Listed below are elastic constant C11, elastic constant C12 and transverse speed of sound for 7 crystals that contain sodium. None of the values is measured, since all come from vdW-DF-cx calculations in SIESTA.

| crystal | structure | C11 (GPa) | C12 (GPa) | transverse speed of sound (km/s) |
|---|---|---|---|---|
| NaBr | rock salt | 47 | 7 | 2.0 |
| Rb2NaYF6 | Fm-3m | 77 | 16 | 2.5 |
| NaF | rock salt | 91 | 16 | 3.3 |
| NaLi2As | Heusler | 59 | 17 | 2.9 |
| Cs2NaYF6 | Fm-3m | 61 | 17 | 2.1 |
| KNaAl2Te4 | I422 | 37 | 18 | 1.9 |
| NaLi2P | Heusler | 70 | 21 | 4.0 |

The transverse speed of sound ranges from 1.9 km/s for KNaAl2Te4 to 4.0 km/s for NaLi2P. In most cases, a higher elastic constant C11 goes with a higher transverse speed of sound. One exception concerns Rb2NaYF6 and NaLi2As. Of the two, Rb2NaYF6 has the higher elastic constant C11, at 77 GPa compared with 59 GPa. Its transverse speed of sound of 2.5 km/s is nevertheless lower than the 2.9 km/s found for NaLi2As.